Using Quantum ESPRESSO 7.5 with LDA, the defect formation energy, outward shift of the neighbours and maximum shift of a host atom were calculated for 10 point defects in crystals that contain indium, and the results are collected below.

| crystal | crystal structure | defect | defect formation energy (eV) | mean outward shift of neighbours (Å) | max. shift of a host atom (Å) |
|---|---|---|---|---|---|
| GaIn3N4 | P6_3mc | In-on-Ga antisite, cell of 32 atoms | 1.31 | 0.1 | 0.16 |
| MgGaInO4 | R3m | In-on-Ga antisite, cell of 28 atoms | 1.41 | 0.1 | 0.13 |
| AlGaIn2O6 | P-6m2 | Ga-on-In antisite, cell of 30 atoms | -0.51 | -0.1 | 0.13 |
| Al2GaInN4 | P-42m | Ga-on-In antisite, cell of 32 atoms | -1.44 | -0.1 | 0.14 |
| Ga3InGeO8 | Cm | O vacancy (site 2 of 8), cell of 25 atoms | 4.66 | -0.1 | 0.25 |
| In2Bi | P6_3/mmc | Bi vacancy, cell of 35 atoms | 0.88 | -0.1 | 0.21 |
| GaIn2N3 | P3m1 | N vacancy (site 1 of 6), cell of 35 atoms | 1.88 | -0.1 | 0.14 |
| InSb | zinc blende | In-on-Sb antisite, cell of 32 atoms | 1.15 | -0.1 | 0.06 |
| Sc2GaIn2N5 | R3m | N vacancy (site 2 of 5), cell of 29 atoms | 3.30 | 0.0 | 0.11 |
| InAg3 | Cu3Au type | In vacancy, cell of 31 atoms | 1.09 | -0.1 | 0.05 |

No clear relation between defect formation energy and maximum shift of a host atom is evident in this table. Among the crystals listed, the O vacancy in Ga3InGeO8 has the largest maximum shift of a host atom (0.25 Å) and the In vacancy in InAg3 the smallest (0.05 Å). The defects considered are neutral. Their energies are given for exchange of atoms with the pure elements.